The table that follows gathers 14 crystals with the zinc-blende structure together with their lattice parameter a and formation energy. The values are not measured but calculated, with PET-OMAD-S as implemented in UPET.

\begin{tabular}{lrr}
\hline
crystal & a (Å) & formation energy (eV/atom) \\
\hline
PdSe & 5.59 & -0.0890 \\
SiPb & 6.18 & 0.4536 \\
LiCl & 5.44 & -1.8544 \\
BaS & 6.97 & -1.8279 \\
AlAs & 5.68 & -0.4309 \\
BN & 3.60 & -1.3894 \\
MoC & 4.65 & 0.4629 \\
InSi & 6.01 & 0.4897 \\
GaSi & 5.58 & 0.3225 \\
TaC & 4.79 & -0.0676 \\
HfC & 5.00 & -0.2442 \\
BAs & 4.78 & -0.0228 \\
BSb & 5.22 & 0.3607 \\
BP & 4.52 & -0.4430 \\
\hline
\end{tabular}

The highest formation energy in the table belongs to InSi and the lowest to LiCl. The lattice parameter a gives little indication of the formation energy here. The two do not appear to be related in any clear way. In the series BN −1.3894 eV/atom, BP −0.4430 eV/atom, BAs −0.0228 eV/atom, BSb 0.3607 eV/atom, where only one element changes, passing down a group of the periodic table, the formation energy rises at each step. I have separated the 3 crystals that contain silicon from the rest. Their mean formation energy is 0.4219 eV/atom, against −0.5041 eV/atom for the others.